**Volume per atom, formation energy and density of crystals of space group P-4m2**

The rows hold 9 crystals of space group P-4m2. Their volume per atom, formation energy and density are calculated values, obtained with MACE-MPA-0 in MACE 0.3.16. Unlike the other values, mean atomic mass is taken directly from the formula.

| crystal | volume per atom (Å³) | formation energy (eV/atom) | mean atomic mass (u) | density (g/cm³) |
|---|---|---|---|---|
| Li4Hf2SiGeO10 | 11.4 | -2.7779 | 35.86 | 5.24 |
| InAlN2 | 12.9 | -0.6534 | 42.45 | 5.45 |
| Cd2TeSe | 33.3 | -0.5481 | 107.85 | 5.37 |
| Zn4Te3Se | 28.3 | -0.5368 | 90.41 | 5.31 |
| SrZn2Sb2 | 28.2 | -0.2042 | 92.38 | 5.44 |
| V3Ga2Fe3C2 | 11.5 | -0.1987 | 48.38 | 6.97 |
| InAu2Sn2Sb | 26.1 | -0.1274 | 144.66 | 9.19 |
| Ga2BiAs | 28.2 | -0.1262 | 105.84 | 6.22 |
| FeNi3PdPt3 | 13.6 | -0.1202 | 115.45 | 14.12 |

The highest density belongs to FeNi3PdPt3 (14.12 g/cm³), and the lowest density to Li4Hf2SiGeO10 (5.24 g/cm³). Density and formation energy go together, as a rule. A higher density mostly comes with a higher formation energy. One exception is InAlN2. Its density is higher than that of Zn4Te3Se, 5.45 g/cm³ against 5.31 g/cm³. Yet its formation energy is lower, -0.6534 eV/atom against -0.5368 eV/atom. Li4Hf2SiGeO10 and Zn4Te3Se match in density (5.24 g/cm³, 5.31 g/cm³) but not in formation energy (-2.7779 eV/atom, -0.5368 eV/atom).